We compute the outward shift of the neighbours and maximum gap near the Fermi level of 13 point defects in crystals that contain phosphorus with PBEsol, using VASP 6.6.1, and collect the results in the table.

```
crystal     crystal structure                                                                       defect  mean outward shift of neighbours (Å)  max. gap near the Fermi level (eV)
Sr3GaP3                  Cmce                                   Sr vacancy (8-fold site), cell of 27 atoms                                −0.002                                0.63
Al2Ga3InP6               Pmm2                            In-on-Ga antisite (site 2 of 2), cell of 24 atoms                                 0.135                                1.29
AlIn4P5                    Cm                                   In vacancy (site 1 of 4), cell of 29 atoms                                −0.238                                0.91
Ga4As3P                  Amm2                                  Ga vacancy (next to 4 As), cell of 31 atoms                                −0.308                                0.48
Al5As3P2                 Imm2                             P-on-As antisite (site 1 of 2), cell of 30 atoms                                −0.063                                1.28
BPO4                      I-4                                                  O vacancy, cell of 29 atoms                                −0.260                                6.36
Al2GaAsP2                Imm2                                          Al-on-Ga antisite, cell of 30 atoms                                 0.004                                1.32
AlGa7P8                  P3m1                             Al-on-P antisite (site 1 of 8), cell of 48 atoms                                 0.102                                0.41
Al4AsP3                 I-42m  P-on-As antisite, −0.5% biaxial strain in the (001) plane, cell of 40 atoms                                −0.064                                1.27
GaP                      R-3m                                                 Ga vacancy, cell of 27 atoms                                −0.028                                0.22
Al2GaInP4                  Pm                                           P-on-Ga antisite, cell of 32 atoms                                 0.028                                0.49
Ga2In2AsP3                R3m                                           P-on-As antisite, cell of 32 atoms                                −0.057                                0.29
Al5As4P                    Cm                             P-on-As antisite (site 4 of 4), cell of 30 atoms                                −0.064                                1.33
```

In this table, the outward shift of the neighbours and the maximum gap near the Fermi level show no clear relation.